We report the Young's modulus, density and elastic constant C11 of 6 crystals of space group R3m that contain bismuth, calculated at the PET-MAD-S 1.6 level with UPET 0.3.1.

<table>
<tr><th>crystal</th><th>Young's modulus (GPa)</th><th>density (g/cm³)</th><th>C11 (GPa)</th></tr>
<tr><td>GaInBiAs</td><td>65.64</td><td>6.4</td><td>87</td></tr>
<tr><td>BaHfBiP</td><td>90.44</td><td>8.0</td><td>95</td></tr>
<tr><td>NaBiSeS</td><td>60.72</td><td>5.6</td><td>80</td></tr>
<tr><td>GeBi2Te2Se2</td><td>31.82</td><td>7.4</td><td>52</td></tr>
<tr><td>SrHfBiSb</td><td>79.43</td><td>8.0</td><td>93</td></tr>
<tr><td>SrZrPt2Bi2</td><td>80.52</td><td>10.5</td><td>133</td></tr>
</table>

On the whole, the data show a positive tendency, with a higher elastic constant C11 mostly found alongside a higher density. GeBi2Te2Se2 and GaInBiAs run counter to this tendency. The density of GeBi2Te2Se2 (7.4 g/cm³) exceeds that of GaInBiAs (6.4 g/cm³), whereas the elastic constant C11 of GeBi2Te2Se2 (52 GPa) is lower than that of GaInBiAs (87 GPa). Values of the density range from 5.6 g/cm³ for NaBiSeS to 10.5 g/cm³ for SrZrPt2Bi2. Calculations of this kind do not establish whether all of these crystals can be synthesised, and some exist only on paper.